## Crystals that contain aluminium: density and minimum optical phonon frequency

So far, 17 crystals that contain aluminium have been calculated with PBE in the unnamed code, and their density and minimum optical phonon frequency are listed in the table. The mean atomic mass is not a calculated result but follows from the formula.

| crystal | mean atomic mass (u) | density (g/cm³) | min. optical phonon at Γ (cm⁻¹) |
|---|---|---|---|
| Hf3Al2W3C4 (P-3m1) | 99.1 | 12.1 | 46.79 |
| AlIn2BN4 (Cm) | 40.4 | 5.6 | −422.42 |
| YScAlN3 (Imm2) | 33.8 | 4.8 | −231.81 |
| TiAlCo2 (P4/mmm) | 48.2 | 6.4 | 182.94 |
| Zn2Al5 (C2/m) | 38.0 | 3.9 | 70.57 |
| Al2SnPbO6 (P4/mmm) | 47.6 | 7.3 | −191.42 |
| Al2CoRu (Heusler) | 53.5 | 7.0 | 213.66 |
| ZnAl (R-3m) | 46.2 | 4.8 | 104.40 |
| AlGaInAs3 (P3m1) | 72.7 | 4.7 | 45.08 |
| Nb2AlC (P6_3/mmc) | 56.2 | 6.4 | 82.58 |
| Sc2TiAlO6 (P4/mmm) | 26.1 | 4.1 | −200.80 |
| Al5Ni2Cu3 (P4/mmm) | 44.3 | 5.7 | 77.54 |
| AlAgSeS (R3m) | 61.5 | 4.2 | 45.97 |
| AlGa4P5 (I-4m2) | 46.1 | 3.7 | 76.67 |
| NbAl5 (P6_322) | 38.0 | 3.9 | 119.26 |
| AlGaO3 (R3c) | 28.9 | 5.1 | 179.65 |
| TiAlRh (P3m1) | 59.3 | 6.4 | 85.90 |

The highest minimum optical phonon frequency in the table belongs to Al2CoRu, at 213.66 cm⁻¹, and the lowest to AlIn2BN4, at −422.42 cm⁻¹. No clear connection between minimum optical phonon frequency and density appears in these results. With almost equal minimum optical phonon frequencies, 46.79 cm⁻¹ for Hf3Al2W3C4 and 45.97 cm⁻¹ for AlAgSeS, the two still differ in density: 12.1 g/cm³ against 4.2 g/cm³. In the phonon table, negative frequencies stand for imaginary ones. Where they appear, the structure is not stable in this form.